This table holds calculated gap between filled and empty levels and maximum atomic spin moment for 10 point defects in crystals that contain nitrogen. The method was rSCAN, and the program VASP 6.6.1. Structural relaxation had been carried out earlier with PBEsol, not with the method of these calculations.

```
crystal   crystal structure                                                                     defect  gap between filled and empty levels (eV)  max. spin moment of an atom (μB)
LaN3O6                  R3m                                                                    16.7% C                                       1.6                             0.336
CaCN2                  R-3m      C vacancy, −0.5% biaxial strain in the (0001) plane, cell of 31 atoms                                       1.4                             0.541
BN                   Cmc2_1  B interstitial, +1% biaxial strain in the (11-20) plane, cell of 33 atoms                                       0.4                             0.408
SiGeSnN4                 Pm                                 Ge vacancy (site 1 of 2), cell of 27 atoms                                       0.1                             0.645
GaIn2N3                P3m1                                 Ga vacancy (site 1 of 2), cell of 35 atoms                                       0.0                             0.494
Si3N4                 Fd-3m                                                                    3.12% C                                       0.0                             0.277
Sr3GaN3              P6_3/m                                               Sr vacancy, cell of 27 atoms                                       0.0                             0.342
SiGe5N8                  Pm                                 Ge vacancy (site 1 of 5), cell of 27 atoms                                       0.0                             0.787
Si2GeN4                Imma                                               Ge vacancy, cell of 27 atoms                                       0.0                             0.448
V3Al3N8                  R3                                                 Sn-doped, cell of 28 atoms                                       0.0                             0.253
```

Of all entries, the Ge vacancy in SiGe5N8 has the largest maximum atomic spin moment (0.787 μB) and Sn-doped V3Al3N8 the smallest (0.253 μB). A plot of the maximum atomic spin moment against the gap between filled and empty levels for these crystals would show no clear trend. Averaged over the 3 crystals that contain germanium, the maximum atomic spin moment is 0.627 μB, against 0.379 μB for the remaining crystals.